**Table of isotopically pure lattice thermal conductivity at 300 K and minimum optical phonon frequency for crystals that contain zinc**

The following table contains calculated values: the isotopically pure lattice thermal conductivity at 300 K and minimum optical phonon frequency of 9 crystals that contain zinc, obtained with PET-OMat-S in UPET.

```
crystal	structure	lattice thermal conductivity at 300 K, single isotopes (W/(m K))	min. optical phonon at Γ (cm⁻¹)
ZnHgS2	P6_3mc	2.15	25.5
ZnCu2PbSe4	I-4	3.58	57.0
MgZnCd2Te4	Amm2	4.64	29.2
MgZnCd2Se4	Amm2	5.59	38.2
Cu2ZnSnS4	I-42m	8.51	73.2
ZnSnSb2	P-4m2	10.69	43.1
MgZnSe2	P3m1	11.80	53.2
ZnIn2O4	spinel	13.82	75.7
MgZnCd2O4	Amm2	17.57	60.2
```

In general, a higher isotopically pure lattice thermal conductivity at 300 K goes together with a higher minimum optical phonon frequency. Not every pair follows this pattern. For MgZnCd2Se4 the isotopically pure lattice thermal conductivity at 300 K is 5.59 W/(m K) and for ZnCu2PbSe4 it is 3.58 W/(m K), so MgZnCd2Se4 has the higher isotopically pure lattice thermal conductivity at 300 K, yet the minimum optical phonon frequency of MgZnCd2Se4, 38.2 cm⁻¹, is lower than the 57.0 cm⁻¹ of ZnCu2PbSe4. Of the crystals listed, MgZnCd2O4 has the highest isotopically pure lattice thermal conductivity at 300 K, 17.57 W/(m K), and ZnHgS2 the lowest, 2.15 W/(m K).